## Table of isotopically pure lattice thermal conductivity at 300 K, mean nearest-neighbour distance and formation energy for crystals of two elements

Using UPET at the PET-OMat-S+D3(BJ) level, the isotopically pure lattice thermal conductivity at 300 K, mean nearest-neighbour distance and formation energy were obtained for 15 crystals of two elements. They are listed below.

```
crystal    structure  lattice thermal conductivity at 300 K, single isotopes (W/(m K))  mean nearest-neighbour distance (Å)  formation energy (eV/atom)
B6As            R-3m                                                             128.7                               1.7726                     -0.1416
SiC      zinc blende                                                             566.9                               1.8815                     -0.3159
AlN      zinc blende                                                             321.4                               1.8926                     -1.5352
BP          wurtzite                                                             462.0                               1.9472                     -0.4475
BAs      zinc blende                                                            1206.5                               2.0664                     -0.0192
InN         wurtzite                                                             114.2                               2.1691                     -0.0509
ZnS           P6_3mc                                                              37.7                               2.3288                     -0.8744
GaAs        wurtzite                                                              32.6                               2.4587                     -0.2856
GaAs     zinc blende                                                              35.9                               2.4617                     -0.2899
CdS         wurtzite                                                              13.6                               2.5390                     -0.6850
ZrS2       CdI2 type                                                              11.1                               2.5574                     -1.6712
BaSe3           Cmcm                                                               0.6                               2.6150                     -0.9813
BaSe3        P-42_1m                                                               1.0                               2.6468                     -1.0727
CdCl2           R-3m                                                               2.5                               2.6561                     -1.3472
CdBr2           R-3m                                                               1.7                               2.7986                     -1.1202
```

The extremes of isotopically pure lattice thermal conductivity at 300 K are BAs with 1206.5 W/(m K) and BaSe3 (Cmcm) with 0.6 W/(m K). Crystals with a larger mean nearest-neighbour distance mostly have a lower isotopically pure lattice thermal conductivity at 300 K. The tendency does not hold for BAs and B6As. Although BAs has the larger mean nearest-neighbour distance of the two (2.0664 Å, 1.7726 Å), its isotopically pure lattice thermal conductivity at 300 K of 1206.5 W/(m K) is higher than the 128.7 W/(m K) of B6As. The tendency also fails for CdCl2 and BaSe3 (Cmcm). Although CdCl2 has the larger mean nearest-neighbour distance of the two (2.6561 Å, against 2.6150 Å for BaSe3 (Cmcm)), its isotopically pure lattice thermal conductivity at 300 K is higher: 2.5 W/(m K) as opposed to 0.6 W/(m K). Averaged over the 3 crystals that contain boron, the isotopically pure lattice thermal conductivity at 300 K is 599.1 W/(m K), against 94.9 W/(m K) for the rest.